# Results for crystals of space group P6_3mc that contain oxygen: band gap and mean nearest-neighbour distance

Calculated values of band gap and mean nearest-neighbour distance are reported here for 10 crystals of space group P6_3mc that contain oxygen. All calculations used PBE as implemented in Quantum ESPRESSO.

| crystal | band gap (eV) | mean nearest-neighbour distance (Å) |
|---|---|---|
| Ba3GaPO7 | 3.320 | 1.89 |
| HfSiO4 | 4.818 | 1.68 |
| SiGeO4 | 4.065 | 1.64 |
| Mg2SiO4 | 2.796 | 1.72 |
| SrGeO3 | 3.115 | 2.05 |
| Ba3BPO7 | 3.443 | 1.79 |
| Zn2CuO3 | 0.000 | 1.98 |
| CdHBrO | 1.586 | 1.79 |
| SiSn6O8 | 1.893 | 1.96 |
| LiFeO2 | 0.000 | 2.07 |

The 4 crystals that contain silicon have a mean band gap of 3.393 eV. For the others the mean is 1.911 eV. Crystals with a larger band gap tend to have a smaller mean nearest-neighbour distance. Compared with CdHBrO, SrGeO3 has a larger band gap (3.115 eV against 1.586 eV) but a larger mean nearest-neighbour distance (2.05 Å against 1.79 Å), contrary to the tendency. Likewise, Ba3GaPO7 has a larger band gap than Mg2SiO4 (3.320 eV against 2.796 eV) and yet a mean nearest-neighbour distance that is larger (1.89 Å against 1.72 Å).